The table lists the volume per atom and density of 8 crystals that contain tantalum, calculated with PBE in the unnamed code.

```
crystal,volume per atom (Å³),density (g/cm³)
Sc3Ta (P6/mmm),28.6,4.6
TaSi2 (P4/mmm),18.3,7.2
Ta2SiO3 (R3m),13.5,9.0
Ta3BN3 (Pm-3m),11.8,12.0
Ta10NbAl4W (P1),17.5,13.0
Ta3Cu (I4/mmm),17.0,14.8
TiTa7 (Cmmm),18.1,15.0
TaHg (P-3m1),20.9,15.1
```

The density says little about the volume per atom in this set of crystals. To get the density, divide the mean atomic mass (in u) by the volume per atom (in Å³) and multiply by 1.6605, which gives g/cm³. TaHg tops the table in density with 15.1 g/cm³, while Sc3Ta is at the bottom with 4.6 g/cm³.